We calculated the band gaps of 11 crystals that contain selenium. The method was r2SCAN+rVV10, and the program was VASP. The results fill the table below. The crystal structures were relaxed beforehand with a different method, PBE. The mean atomic mass is not a calculated result. It follows directly from each formula.

```
crystal	structure	mean atomic mass (u)	band gap (eV)
Pb8Te3Se3S2	Pmm2	146	0.70
CdPbSe2	P3m1	119	1.18
Bi2SeO2	I4/mmm	106	0.72
CoPd3Te2Se2	P3m1	99	0.00
ZnCd3Te2SeS	Pmm2	96	0.86
BaZnSe2	P3m1	90	0.87
SrCu2SnSe4	Ama2	81	0.53
AlGaIn2Se6	R3	80	0.00
SnSeS	Imma	77	0.64
Mg3TeSeS	P3m1	52	1.93
Ca3Se2S	P-6m2	52	2.61
```

Group the crystals by whether they contain sulfur. The 5 that do have a mean band gap of 1.35 eV. The others have 0.55 eV. There is no obvious pattern between the mean atomic mass and the band gap in these data.

One caution applies. Some of these crystals exist only on paper, and calculations like these do not reveal which ones can be made.